## Crystals that contain magnesium: band gaps

For 8 crystals that contain magnesium, the table gives the band gaps obtained from rev-vdW-DF2 calculations in VASP. Before these calculations, all structures were relaxed with PBE. Mean atomic masses in the table follow directly from the formulas and are not results of the calculations.

```
crystal       structure  mean atomic mass (u)  band gap (eV)
MgH2             rutile                   8.8            3.8
Mg2SeS           Pmc2_1                  39.9            2.8
MgZnPbS3           Imm2                  65.5            0.7
MgCuPb2O4        P4/mmm                  70.8            0.0
MgZnSi2N4          P2/m                  25.2            2.2
Mg2GeSe3          P-3m1                  59.7            1.0
MgGeO3             C2/c                  29.0            2.4
Ca2Mg2CdCuS6       P31m                  41.4            0.0
```

In general, a higher mean atomic mass goes with a smaller band gap in this table. An exception is Mg2SeS against MgZnSi2N4: Mg2SeS has the higher mean atomic mass of the two (39.9 u against 25.2 u), yet its band gap of 2.8 eV is larger than that of MgZnSi2N4 (2.2 eV).